# Computed bulk modulus and elastic constant C44: crystals of three elements

For 12 crystals of three elements, bulk modulus and elastic constant C44 were calculated with PET-OMAD-S, using UPET 0.3.1.

```
crystal   structure  bulk modulus (GPa)  C44 (GPa)
K2PdBr4      P4/mmm               11.69          6
K2PtC2        P-3m1               42.69          6
TiCdP2          R3m               41.91          9
MgZnTe2        P3m1               40.92         13
NaInS2        I-42d               27.34         14
PbClF        P4/nmm               54.06         19
GaCuO2         R-3m              162.33         24
Sr6ZrO8       Fm-3m               91.31         53
TiInAu2     Heusler              133.31         56
Ru4Si3Sn         R3              192.87         88
Nb4CN3       P4/mmm              305.05        109
Ge2SnN4         R3m              199.57        125
```

Of all crystals here, Nb4CN3 has the highest bulk modulus and K2PdBr4 the lowest. A higher bulk modulus is mostly found in crystals whose elastic constant C44 is higher. NaInS2 does not fit this trend. Its elastic constant C44 is higher than that of K2PtC2 (14 GPa against 6 GPa), yet its bulk modulus is lower (27.34 GPa against 42.69 GPa).